The density, mean nearest-neighbour distance and maximum zone-centre phonon frequency without LO shift given here for 8 crystals that contain palladium are calculated values, obtained with PET-MAD-S 1.6 in UPET 0.3.1.

| crystal | structure | density (g/cm³) | mean nearest-neighbour distance (Å) | max. phonon at Γ, no LO shift (cm⁻¹) |
|---|---|---|---|---|
| ZrPdSn | half-Heusler | 8.194 | 2.751 | 200 |
| PdSe | NiAs type | 8.303 | 2.650 | 167 |
| La2Pd3IrSn4 | P4mm | 9.321 | 2.799 | 196 |
| Pd2PbAs2 | P4/nmm | 9.503 | 2.673 | 196 |
| Zn2PdRu | Pmm2 | 10.115 | 2.616 | 259 |
| Hf4PdPt3Ge4 | P-43m | 12.313 | 2.642 | 211 |
| PdPtSi | Amm2 | 12.668 | 2.446 | 359 |
| InAu2Pd | P4/mmm | 14.577 | 2.848 | 155 |

In the present data, the density and the mean nearest-neighbour distance are not related in any evident way. Values of density extend from 8.194 g/cm³, calculated for ZrPdSn, up to 14.577 g/cm³, calculated for InAu2Pd.